Table of crystals of space group P-4m2 with volume per atom and density

The table holds 11 crystals of space group P-4m2. It lists their volume per atom and density. SevenNet was used to compute these with SevenNet-l3i5. The mean atomic mass is a property of the formula. The calculations do not produce it.

\begin{tabular}{lrrr}
\hline
crystal & mean atomic mass (u) & volume per atom (Å³) & density (g/cm³) \\
\hline
ZrHfNb2O8 & 49 & 11.4 & 7.1 \\
Al2SbP & 52 & 25.4 & 3.4 \\
MnCoCu3Pd3 & 78 & 13.5 & 9.6 \\
FeCo3Pt3Mo & 114 & 13.2 & 14.4 \\
Nb4Ni3P8 & 53 & 13.8 & 6.4 \\
MnFe3CoNi3 & 57 & 11.0 & 8.6 \\
Y2O3 & 45 & 16.1 & 4.7 \\
Ti3Co8Mo & 59 & 12.2 & 8.0 \\
RbScCuN2 & 44 & 19.2 & 3.8 \\
GaInSb2 & 107 & 33.1 & 5.4 \\
LiMg2In2Ni3 & 58 & 15.3 & 6.3 \\
\hline
\end{tabular}

Of all crystals here, FeCo3Pt3Mo has the highest density. Its value is 14.4 g/cm³. The lowest density is that of Al2SbP, at 3.4 g/cm³. Crystals with a higher density mostly have a smaller volume per atom. This is a tendency, not a strict rule.

Compare MnCoCu3Pd3 with ZrHfNb2O8. The density is higher for MnCoCu3Pd3, at 9.6 g/cm³ against 7.1 g/cm³. The volume per atom of MnCoCu3Pd3, 13.5 Å³, is nevertheless larger than that of ZrHfNb2O8, 11.4 Å³. The mean atomic mass of MnCoCu3Pd3 is 78 u. For ZrHfNb2O8 it is 49 u. Density equals mean atomic mass divided by volume per atom. The heavier atoms outweigh the larger volume per atom of MnCoCu3Pd3. This is why MnCoCu3Pd3 is denser than ZrHfNb2O8. 4 crystals contain cobalt. Their mean density is 10.2 g/cm³. The mean for the others is 5.3 g/cm³.